Data for vanadium-doped crystals: calculated change in volume per atom and maximum atomic spin moment

We calculated the change in volume per atom and maximum atomic spin moment of 9 vanadium-doped crystals with r2SCAN. The calculations were run in the unnamed code, and the results are collected in the table below.

```
crystal,crystal structure,defect,change in volume (%),max. spin moment of an atom (μB)
PbTe,rock salt,"V-doped, cell of 32 atoms",-1.553,2.84
Li2NbOsO6,R-3,"V-doped, cell of 40 atoms",-1.284,1.28
In2O3,R-3c,"V-doped, cell of 40 atoms",-1.268,1.60
GeSn3O8,C2/m,"V-doped, cell of 48 atoms",-1.250,0.82
ZrHf3Ti2N6,C2/m,"V-doped, cell of 24 atoms",0.065,1.71
NiO,R-3m,"V-doped, cell of 52 atoms",0.537,2.28
Si2N2O,Cmc2_1,"V-doped, cell of 40 atoms",1.475,0.79
W3MoO12,P4,"V-doped, cell of 32 atoms",1.731,0.18
Y2Si2O7,C2/m,"V-doped, cell of 33 atoms",1.781,0.78
```

Broadly, the maximum atomic spin moment moves against the change in volume per atom: a larger change in volume per atom mostly goes with a smaller maximum atomic spin moment. One exception is V-doped NiO. Its change in volume per atom is larger than that of V-doped Li2NbOsO6 (0.537 % against -1.284 %), yet its maximum atomic spin moment is larger (2.28 μB against 1.28 μB). Among these crystals the change in volume per atom is largest for V-doped Y2Si2O7 and smallest for V-doped PbTe, with values of 1.781 % and -1.553 %.